# The band gaps of crystals of space group Pa-3

The following table gives the calculated band gaps of 7 crystals of space group Pa-3. The calculations were carried out with PBE in FLEUR MaX-R8.1. All calculations were performed on structures that had been relaxed with PBEsol beforehand. The column of mean atomic masses is derived from the formulae and does not depend on the calculations.

| crystal | band gap (eV) | mean atomic mass (u) |
|---|---|---|
| SiS2 | 0.0 | 30.7 |
| AuSb2 | 0.0 | 146.8 |
| FeS2 | 0.3 | 40.0 |
| SnO2 | 0.9 | 50.2 |
| GeO2 | 1.2 | 34.9 |
| TiO2 | 1.5 | 26.6 |
| SiO2 | 4.4 | 20.0 |

A tendency is seen for the band gap to decrease as the mean atomic mass increases: crystals with a higher mean atomic mass mostly show a smaller band gap. The tendency does not hold for SnO2 and SiS2. Here SnO2 has the higher mean atomic mass (50.2 u, against 30.7 u for SiS2), but its band gap, 0.9 eV, is larger than the 0.0 eV found for SiS2. In the series SiO2 4.4 eV, GeO2 1.2 eV, SnO2 0.9 eV, in which a single element is replaced by the next one down its group, the band gap falls at each step.